For 14 crystals of space group Fm-3m, the minimum direct gap, minimum optical phonon frequency and density were calculated with PBEsol, using VASP, and are listed below.

| crystal | minimum direct gap (eV) | min. optical phonon at Γ (cm⁻¹) | density (g/cm³) |
|---|---|---|---|
| K2NbVO6 | 0.550 | −353.6 | 4.51 |
| NaScTi2O6 | 1.185 | −342.3 | 3.92 |
| KLaZr2O6 | 2.678 | −253.8 | 5.41 |
| CaMoPb2O6 | 1.752 | −200.2 | 7.65 |
| Sr2HfPbO6 | 2.595 | −186.2 | 7.59 |
| SrCaTi2O6 | 1.835 | −166.0 | 4.57 |
| Ba2ZrPbO6 | 2.392 | −103.4 | 7.33 |
| Cs2KYCl6 | 5.146 | −45.7 | 2.96 |
| Cs2LaAgCl6 | 3.650 | −32.3 | 3.81 |
| CaTiF6 | 4.822 | 14.2 | 2.40 |
| Rb2SeCl6 | 2.692 | 38.1 | 3.10 |
| Na6Se2ClO8F | 3.819 | 56.6 | 2.83 |
| Cs2NaYF6 | 7.081 | 65.2 | 4.49 |
| Ba2RuH6 | 2.051 | 98.7 | 5.09 |

In most cases, a higher minimum optical phonon frequency goes with a larger minimum direct gap. Compared with Cs2KYCl6, Ba2RuH6 has a higher minimum optical phonon frequency (98.7 cm⁻¹ against −45.7 cm⁻¹) but a minimum direct gap that is smaller (2.051 eV against 5.146 eV). This pair runs against the tendency. Likewise, SrCaTi2O6 has a higher minimum optical phonon frequency than KLaZr2O6 (−166.0 cm⁻¹ against −253.8 cm⁻¹) and still shows a smaller minimum direct gap (1.835 eV against 2.678 eV). A mean minimum optical phonon frequency of −193.6 cm⁻¹ is found for the 8 crystals that contain oxygen, compared with 23.0 cm⁻¹ for the rest. In the table, the minimum optical phonon frequency of Ba2RuH6 (98.7 cm⁻¹) is the highest, and that of K2NbVO6 (−353.6 cm⁻¹) the lowest. The table lists phonon frequencies, with imaginary frequencies entered as negative numbers. Any negative entry means the structure is not stable in this arrangement. These results do not establish that all listed crystals can be made, and some of them are known only on paper.